### Computed change in volume per atom and distance to the site's neighbours across silver-doped crystals

All values below come from PBEsol calculations in the unnamed code and give the change in volume per atom and distance to the site's neighbours of 9 silver-doped crystals.

```
crystal	crystal structure	defect	change in volume (%)	mean distance to neighbours (Å)
ThGaIr	P-62m	Ag-doped, cell of 27 atoms	1.1	2.98
Pt7Ir	Cmmm	Ag-doped, cell of 32 atoms	0.4	2.78
InNi	P6/mmm	Ag-doped, cell of 36 atoms	-0.3	2.61
Cd2SnO4	Pbam	Ag-doped, cell of 28 atoms	0.1	2.37
Rh3W	P6_3/mmc	Ag-doped, cell of 24 atoms	0.8	2.73
BeAu	P2_13	Ag-doped, cell of 32 atoms	0.0	2.54
In2Cu2SeS3	C2	Ag-doped, cell of 32 atoms	1.7	2.51
Cu2ZnSnSe4	I-4	Ag-doped, cell of 32 atoms	-1.3	2.54
GeO2	P4_2/mnm	Ag-doped, cell of 24 atoms	3.1	2.02
```

The largest change in volume per atom belongs to Ag-doped GeO2 (3.1 %), the smallest to Ag-doped Cu2ZnSnSe4 (−1.3 %). No clear trend links change in volume per atom to distance to the site's neighbours in this table.